## Worked example with crystals with the fcc structure and their Fermi velocity, volume per atom, density and density of states near the Fermi level

In this example we computed the Fermi velocity, volume per atom, density and density of states near the Fermi level of 13 crystals with the fcc structure. Every calculation used SCAN and was run in VASP 6.6.1.

```
crystal  mean Fermi velocity (×10⁵ m/s)  volume per atom (Å³)  density (g/cm³)  DOS within 0.2 eV of the Fermi level (states/eV per atom)
Sc                                 2.76                24.805             3.01                                                      1.923
Ti                                 3.51                17.165             4.63                                                      1.583
Mn                                 4.35                10.295             8.86                                                      1.260
Ca                                 4.36                42.710             1.56                                                      1.198
Zr                                 5.00                23.198             6.53                                                      1.423
Co                                 5.46                10.711             9.14                                                      0.594
Mo                                 5.63                15.807            10.08                                                      1.184
Ta                                 6.03                18.120            16.58                                                      1.129
Ir                                 9.03                13.582            23.50                                                      0.767
Cu                                11.46                11.268             9.36                                                      0.283
Sb                                14.33                26.688             7.58                                                      0.673
Ag                                14.75                16.943            10.57                                                      0.254
In                                15.59                25.672             7.43                                                      0.409
```

The Fermi velocity was highest for In at 15.59 ×10⁵ m/s and lowest for Sc at 2.76 ×10⁵ m/s. When we sorted the crystals by Fermi velocity, the density of states near the Fermi level mostly went the other way: where the Fermi velocity was higher, the density of states near the Fermi level was usually lower. Not all crystals followed this. Compared with Co, Ta had a higher Fermi velocity, 6.03 ×10⁵ m/s against 5.46 ×10⁵ m/s, and still a higher density of states near the Fermi level, 1.129 states/eV per atom against 0.594 states/eV per atom.